**Computed minimum direct gaps for a set of crystals of space group P6_3/mmc**

The minimum direct gaps given here for 9 crystals of space group P6_3/mmc were obtained by calculation, with G0W0@PBE as the method and VASP 6.6.1 as the code. Before these calculations, the crystal structures had been relaxed with a different method, PBEsol. The mean atomic mass is taken from the chemical formula and does not depend on the calculations.

```
crystal  minimum direct gap (eV)  mean atomic mass (u)
K3As                         0.5                  48.1
YAgO2                        4.3                  57.2
NaLiS                        4.8                  20.7
YAuO2                        3.7                  79.5
YCuO2                        3.7                  46.1
LaScO3                       5.3                  46.4
LiNbS2                       2.0                  41.0
KZnAs                        1.1                  59.8
Na3As                        0.7                  36.0
```

The mean atomic mass gives little indication of the minimum direct gap here, since the two do not follow each other in any clear way. Averaged over the 3 crystals that contain arsenic, the minimum direct gap is 0.8 eV. For the rest of the table the mean is 4.0 eV.